For this entry we calculated the band gaps of 12 crystals of space group Pmn2_1, using PBE0@PBE as implemented in GPAW. We did not relax the structures again here. They come from an earlier relaxation with r2SCAN. The mean atomic mass is not a calculated result. It follows directly from the formula.

```
crystal        mean atomic mass (u)  band gap (eV)
InHO2                         36.96           4.21
ZnCdTe2                      108.25           2.35
Ag3PS4                        60.35           3.01
Cd2TeSe                      107.85           1.75
WSnO5                         54.65           3.29
AlSbAs2                       74.65           1.85
GaAlAs2                       61.64           2.66
AlInAs2                       72.91           2.04
Ga2SeS                        62.62           2.96
ZnAg2SnS4                     66.01           2.20
TaNbO5                        50.55           4.77
Mg2ZnCdHg2Te6                116.10           2.07
```

The band gap ranges from 1.75 eV for Cd2TeSe up to 4.77 eV for TaNbO5. If you sort by band gap, you will see the mean atomic mass fall as the band gap rises for most of the crystals, though not for every one.

Take ZnCdTe2 (band gap 2.35 eV, mean atomic mass 108.25 u) and AlInAs2 (band gap 2.04 eV, mean atomic mass 72.91 u). The first has the larger band gap, but its mean atomic mass is higher, which goes against the trend. Averaged over the 3 crystals that contain oxygen, the band gap is 4.09 eV, compared with 2.32 eV for the remaining ones. For AlInAs2 the band gap is 2.04 eV and the mean atomic mass is 72.91 u. For Mg2ZnCdHg2Te6 the band gap is almost the same, 2.07 eV, but the mean atomic mass is 116.10 u.